### Density, mean nearest-neighbour distance and Fermi velocity across crystals of two elements

The table below lists the density, mean nearest-neighbour distance and Fermi velocity of 10 crystals of two elements, calculated with r2SCAN+SOC in the unnamed code. The column for the mean atomic mass is taken from the formula rather than from the calculations.

| crystal | structure | density (g/cm³) | mean nearest-neighbour distance (Å) | mean Fermi velocity (×10⁵ m/s) | mean atomic mass (u) |
|---|---|---|---|---|---|
| Ti2Mo | I4/mmm | 6.45 | 2.69 | 2.7 | 63.89 |
| NiTe2 | CdI2 type | 7.41 | 2.58 | 5.2 | 104.63 |
| V2Mo | I4/mmm | 7.85 | 2.62 | 4.0 | 65.94 |
| PdTe | NiAs type | 8.93 | 2.81 | 5.5 | 117.01 |
| PtSb | NiAs type | 12.61 | 2.77 | 7.2 | 158.42 |
| PtAs | NiAs type | 12.62 | 2.62 | 6.0 | 135.00 |
| Hf2Mo | I4/mmm | 12.68 | 2.84 | 3.4 | 150.98 |
| PtSn | NiAs type | 12.87 | 2.74 | 10.0 | 156.90 |
| TiW3 | Fm-3m | 15.77 | 2.74 | 5.6 | 149.85 |
| W3Mo | Fm-3m | 16.96 | 2.74 | 5.9 | 161.87 |

Crystals with a higher Fermi velocity mostly have a higher mean atomic mass as well. It does not hold for PdTe and Hf2Mo. Here the crystal with the higher Fermi velocity, PdTe (5.5 ×10⁵ m/s against 3.4 ×10⁵ m/s), is also the one whose mean atomic mass is lower (117.01 u against 150.98 u). PtSn has the highest Fermi velocity in the table, at 10.0 ×10⁵ m/s, and Ti2Mo the lowest, at 2.7 ×10⁵ m/s. Averaged over the 3 crystals that contain platinum, the Fermi velocity is 7.7 ×10⁵ m/s. For the rest it is 4.6 ×10⁵ m/s.